Using UPET with PET-OMat-S, we computed Poisson's ratio, elastic constant C33 and elastic constant C44 for 14 crystals that contain cobalt. The values follow.

\begin{tabular}{lrrr}
\hline
crystal & Poisson's ratio & C33 (GPa) & C44 (GPa) \\
\hline
CoCuPdSn (P3m1) & 0.441 & 155.38 & 29.29 \\
TiNb2CoCu6 (P4mm) & 0.399 & 161.54 & 79.62 \\
Co2NiMo2 (I4/mmm) & 0.376 & 296.90 & 88.55 \\
CoNi2W2Si4 (P3m1) & 0.366 & 252.76 & 87.27 \\
Co2PdSi6 (P-3m1) & 0.352 & 180.01 & 55.30 \\
Co2Cu2Ag (R-3m) & 0.342 & 227.46 & 37.19 \\
Co2AgPd (P-6m2) & 0.328 & 235.77 & 44.07 \\
TiCoCuRu (P4mm) & 0.315 & 281.57 & 80.05 \\
CdCoIrSi (P4mm) & 0.307 & 223.71 & 66.95 \\
ScTaFeCo (P4mm) & 0.289 & 210.23 & 65.45 \\
Fe2Co3Ni3 (P-4m2) & 0.287 & 237.68 & 138.09 \\
Al5CoRh4 (P4/m) & 0.285 & 283.34 & 110.54 \\
CoNi2 (P-3m1) & 0.284 & 379.39 & 83.12 \\
Co2NiIr (P-6m2) & 0.281 & 353.42 & 85.28 \\
\hline
\end{tabular}

The highest elastic constant C33 belongs to CoNi2 (379.39 GPa), the lowest to CoCuPdSn (155.38 GPa). Broadly, a crystal with a higher elastic constant C44 also has a higher elastic constant C33. One case against the tendency is Fe2Co3Ni3 versus CoNi2: elastic constant C44 138.09 GPa against 83.12 GPa, but elastic constant C33 237.68 GPa against 379.39 GPa, so the elastic constant C33 of Fe2Co3Ni3 is lower. TiNb2CoCu6 is another exception: its elastic constant C44 is higher than that of Co2Cu2Ag (79.62 GPa against 37.19 GPa), yet its elastic constant C33 is lower (161.54 GPa against 227.46 GPa). TiNb2CoCu6 and TiCoCuRu have nearly the same elastic constant C44 (79.62 GPa, 80.05 GPa) but clearly different elastic constants C33 (161.54 GPa, 281.57 GPa).